## Density of states near the Fermi level and work function across films that contain hafnium

We calculated the density of states near the Fermi level and work function of 7 films that contain hafnium with PBE+rVV10L, using VASP, and collect the values below. All crystals entered the calculations in structures previously relaxed with PBE.

| crystal | crystal structure | film | DOS within 0.2 eV of the Fermi level (states/eV per atom) | work function (eV) |
|---|---|---|---|---|
| Hf3Sb(0001) | P6_3/mmc | 7.7 Å | 1.11 | 4.132 |
| HfTiMo2Si4(100) | – | 8 Å, Hf at the surface | 0.62 | 4.098 |
| Hf2Ti3N5(110) | – | 8 Å, Hf at the surface | 0.55 | 3.799 |
| HfTiN(100) | Pmn2_1 | 4.7 Å | 1.02 | 3.584 |
| Hf2TiCN2(010) | Imm2 | 9.0 Å | 0.27 | 2.857 |
| ZrHf2CN2(001) | I4/mmm | 20.8 Å | 0.24 | 2.590 |
| HfN(001) | rock salt | 11.3 Å | 0.33 | 2.390 |

Of all entries, Hf3Sb(0001) has the highest density of states near the Fermi level, 1.11 states/eV per atom, and ZrHf2CN2(001) the lowest, 0.24 states/eV per atom. Crystals with a higher density of states near the Fermi level mostly have a larger work function as well. HfTiN(100) and HfTiMo2Si4(100) go against this tendency. HfTiN(100) has the higher density of states near the Fermi level (1.02 states/eV per atom against 0.62 states/eV per atom), yet its work function, 3.584 eV, is smaller than that of HfTiMo2Si4(100), 4.098 eV.